Table of maximum zone-centre phonon frequency without LO shift and density for crystals of three elements

For 13 crystals of three elements, the maximum zone-centre phonon frequency without LO shift and density were calculated with PET-OMat-S+D3(BJ) in UPET. The results are listed in the table below. The mean atomic mass is not a calculated result. It follows directly from the chemical formula.

```
crystal	structure	max. phonon at Γ, no LO shift (cm⁻¹)	mean atomic mass (u)	density (g/cm³)
ZnPbTe2	P-6m2	205.6	132	6.142
SnPbAs2	R3m	238.5	119	5.840
MgCdI4	C2/m	230.9	107	5.139
As2Te2Se	C2/m	208.2	97	6.242
Sn3Se4S2	Cm	295.1	82	5.477
In3BN4	Cmc2_1	729.0	51	6.874
CoAgO2	R-3m	673.4	50	7.583
Ta3B3N8	Pm	1335.0	49	7.361
Zn2BeS3	R3m	594.4	39	3.711
SrTiO3	cubic perovskite	529.5	37	5.073
Al5InP6	C222	451.0	36	2.867
SnSiO4	Cmmm	816.0	35	5.804
YSc5N6	P4/mmm	636.3	33	4.662
```

No crystal in the table exceeds the maximum zone-centre phonon frequency without LO shift of Ta3B3N8, which is 1335.0 cm⁻¹, and none falls below that of ZnPbTe2, which is 205.6 cm⁻¹. Sorted by mean atomic mass, the crystals fall roughly into the reverse order by maximum zone-centre phonon frequency without LO shift. A higher mean atomic mass usually comes with a lower maximum zone-centre phonon frequency without LO shift.

The tendency does not hold for In3BN4 and Al5InP6. The mean atomic mass of In3BN4, 51 u, is higher than that of Al5InP6, 36 u, but its maximum zone-centre phonon frequency without LO shift, 729.0 cm⁻¹, is higher than the 451.0 cm⁻¹ of Al5InP6. The mean maximum zone-centre phonon frequency without LO shift is 900.1 cm⁻¹ for the 3 crystals that contain nitrogen and 424.3 cm⁻¹ for all others.